# Crystals that contain oxygen: calculated density and formation energy

For this numerical experiment the density and formation energy of 11 crystals that contain oxygen were calculated with r2SCAN, using the unnamed code, and the results are collected in the following table.

| crystal | structure | density (g/cm³) | formation energy (eV/atom) |
|---|---|---|---|
| CdCu2SnO4 | P312 | 6.33 | −1.141 |
| LiOsSn2O6 | Fm-3m | 7.42 | −1.182 |
| SnPb5O8 | P4_22_12 | 8.37 | −1.355 |
| CaGaO | P4/nmm | 4.23 | −1.882 |
| WMoO6 | P4/mmm | 5.72 | −2.109 |
| ZrHfGe2O6 | Pmm2 | 6.12 | −2.401 |
| MgMoO4 | I4_1/a | 4.68 | −2.423 |
| SrSnO3 | cubic perovskite | 6.31 | −2.449 |
| Mg2HfTiO6 | R3 | 5.69 | −3.325 |
| Sr3Zr2NbO9 | P-3m1 | 5.44 | −3.373 |
| ZrHf2NbO8 | R3m | 8.64 | −3.403 |

Within the table, CdCu2SnO4 has the highest formation energy, at −1.141 eV/atom, while ZrHf2NbO8 has the lowest, at −3.403 eV/atom. No evident connection between the density and the formation energy can be read from the table. If only the 4 crystals that contain tin are considered, the average formation energy is −1.532 eV/atom, whereas the other crystals give an average of −2.702 eV/atom.